### Calculated density and effective hole mass for crystals of space group P3m1

Calculations with optB88-vdW in CP2K 2026.2 gave the density and effective hole mass for 14 crystals of space group P3m1, which are tabulated below.

```
crystal     density (g/cm³)  hole mass (mₑ)
AgBiNF                 7.44           1.073
CuBiNF                 7.15           2.384
Si3Pb2C5               6.85           0.431
WMoSeS3                6.62           0.790
Pb3I5Br                5.67           1.496
Zn3PbTe4               5.60           0.359
ZrPtS4                 5.35           1.403
AlInB2N4               4.80           0.622
Sc2AlInN4              4.29           0.811
AlInAsP                4.11           0.137
Al3InAs2P2             3.59           0.238
Al3Ga2InP6             3.31           0.359
Al4TeSeS2              3.12           0.319
Al6SbP5                2.73           0.291
```

The highest density in the table was found for AgBiNF, at 7.44 g/cm³, and the lowest for Al6SbP5, at 2.73 g/cm³. Crystals with a larger effective hole mass mostly showed a higher density as well. The tendency did not hold for ZrPtS4 compared with Si3Pb2C5: with a larger effective hole mass (1.403 mₑ against 0.431 mₑ), ZrPtS4 had a lower density, 5.35 g/cm³ against 6.85 g/cm³. Sc2AlInN4 and Zn3PbTe4 formed a further exception: the effective hole mass of Sc2AlInN4 was larger (0.811 mₑ against 0.359 mₑ), whereas its density was lower (4.29 g/cm³ against 5.60 g/cm³).